Computed distance to the site's neighbours and change in volume per atom for a set of point defects in crystals that contain tungsten

The table below collects the distance to the site's neighbours and change in volume per atom for 8 point defects in crystals that contain tungsten. Every value comes from a PET-OMat-S calculation carried out in UPET.

| crystal | crystal structure | defect | mean distance to neighbours (Å) | change in volume (%) |
|---|---|---|---|---|
| Nb2W | P-3m1 | V-doped, +1% biaxial strain in the (0001) plane, cell of 27 atoms | 2.82 | -0.392 |
| WSn3O8 | Pmmm | 16.7% Ga | 2.05 | -2.598 |
| Ta2W2Si7Ge | Cm | Al-doped, cell of 48 atoms | 2.69 | 0.038 |
| Ti2WMoSi4 | Pmm2 | Sc-doped, cell of 32 atoms | 2.83 | 1.177 |
| Nb4WCN4 | P3m1 | S-doped, cell of 40 atoms | 2.37 | 2.164 |
| W3MoSi7Ge | Amm2 | Hf-doped, cell of 24 atoms | 2.69 | 1.915 |
| W3MoO12 | P4 | 4.17% N | 1.84 | 0.902 |
| W3Mo2N5 | Cm | Ta-doped, cell of 30 atoms | 2.20 | 0.435 |

The change in volume per atom is largest for S-doped Nb4WCN4, with 2.164 %, and smallest for WSn3O8 with 16.7% Ga, with -2.598 %. In this table, the distance to the site's neighbours and the change in volume per atom show no clear relation to each other. The mean change in volume per atom is 1.107 % among the 4 crystals that contain molybdenum and -0.197 % among the rest.